### Estimated Vickers hardness and formation energy of crystals that contain gallium

This table collects calculated estimated Vickers hardness and formation energy for 18 crystals that contain gallium, obtained with PBE in the unnamed plane-wave code. The mean atomic mass is given by the composition and needs no calculation.

```
crystal,structure,estimated Vickers hardness (GPa),mean atomic mass (u),formation energy (eV/atom)
Al5GaN6,P31m,17.72,24.1,-1.216
Al2GaB3P6,Cm,11.07,28.5,-0.207
Ga2AsP,Cm,6.92,61.3,-0.386
Al2Ga2As3P,Fmm2,6.39,56.1,-0.443
Al4GaAs4P,R3m,6.27,50.8,-0.484
GaAs,zinc blende,6.15,72.3,-0.352
AlGa5As6,R3,6.02,68.8,-0.363
Ga6Sb2AsP3,C2,6.00,69.1,-0.271
AlGaIn2P4,Cm,5.88,56.3,-0.374
AlGa4InAs6,C222,5.60,72.5,-0.345
Al2Ga2SbAs3,Pm,5.56,67.5,-0.331
AlGa2InAs4,Cm,5.29,72.6,-0.341
Al2GaIn3As3P3,P31m,5.03,65.5,-0.312
AlGa2In3As3P3,P31m,4.88,69.0,-0.278
Al2Ga2Sb3As,Pm,4.67,79.2,-0.207
GaInAs2,Amm2,4.66,83.6,-0.279
GaInSb2,R3m,3.40,107.0,-0.122
GaIn4Sb5,I-4m2,3.08,113.8,-0.115
```

- Crystals with a higher mean atomic mass tend to have a lower estimated Vickers hardness.
- The tendency does not hold for GaAs and Al2GaIn3As3P3. Although GaAs has a higher mean atomic mass, 72.3 u against 65.5 u, its estimated Vickers hardness of 6.15 GPa is higher than the 5.03 GPa of Al2GaIn3As3P3.
- The values of estimated Vickers hardness span from 17.72 GPa for Al5GaN6 down to 3.08 GPa for GaIn4Sb5.